Crystals that contain bromine compared by mean nearest-neighbour distance and density

For 10 crystals that contain bromine, the mean nearest-neighbour distance and density were calculated with SevenNet-0, using SevenNet. The results are collected in the table that follows. The column for mean atomic mass stands apart from the others, since it is obtained from the formula alone.

| crystal | structure | mean nearest-neighbour distance (Å) | mean atomic mass (u) | density (g/cm³) |
|---|---|---|---|---|
| InSnBrO3 | Pmmm | 2.1739 | 60 | 6.038 |
| K2TeBrF6 | Fm-3m | 2.4163 | 40 | 2.800 |
| Rb2TeBrF6 | Fm-3m | 2.4261 | 49 | 3.365 |
| Mg4As2BrCl | P2/m | 2.6141 | 45 | 3.273 |
| Hg2AsBr | P3m1 | 2.7515 | 139 | 8.044 |
| Mg8As4Br3Cl | R-3m | 2.7563 | 48 | 3.512 |
| K2SnBr6 | Fm-3m | 2.9086 | 75 | 3.550 |
| CsMgBr3 | R-3m | 2.9380 | 79 | 3.894 |
| Cs2Pb2BrCl5 | I4/mmm | 3.1195 | 94 | 4.020 |
| Tl2BrF | P4/mmm | 3.1444 | 127 | 6.679 |

The density ranges from 2.800 g/cm³ for K2TeBrF6 to 8.044 g/cm³ for Hg2AsBr. Broadly speaking, density and mean atomic mass increase together in this table.

The trend fails for InSnBrO3 against CsMgBr3: InSnBrO3 leads in density (6.038 g/cm³ against 3.894 g/cm³), but its mean atomic mass is lower (60 u against 79 u). Density is the mean atomic mass divided by the volume per atom. For CsMgBr3 the volume per atom is 33.85 Å³, while for InSnBrO3 it is 16.57 Å³, and this difference more than offsets the heavier atoms of CsMgBr3, making it the less dense crystal.